## Films that contain lithium compared by ionisation energy, electron affinity and minimum direct gap

The table below lists the calculated ionisation energy, electron affinity and minimum direct gap of 6 films that contain lithium. All values were obtained with HSE06 in VASP 6.6.1. Structural relaxation had been done separately, with PBE, prior to the calculations reported here.

```
crystal          crystal structure    film  ionisation energy (eV)  electron affinity (eV)  minimum direct gap (eV)
LiCl(10-10)               wurtzite  10.2 Å                    8.50                   1.444                      7.1
LiI(10-10)                wurtzite   4.0 Å                    7.36                   1.652                      5.7
Li4BrCl3(11-20)               R-3m   9.3 Å                    7.20                   1.515                      5.7
LiMgH3(11-20)                  R3c   5.0 Å                    5.87                   1.906                      4.1
Li3LaSbP(11-20)               P3m1   8.9 Å                    4.13                   2.794                      1.4
LiP5(100)                   Pna2_1  10.5 Å                    4.84                   3.553                      1.4
```

When the crystals are compared pairwise, the one with the higher ionisation energy mostly has the larger minimum direct gap too.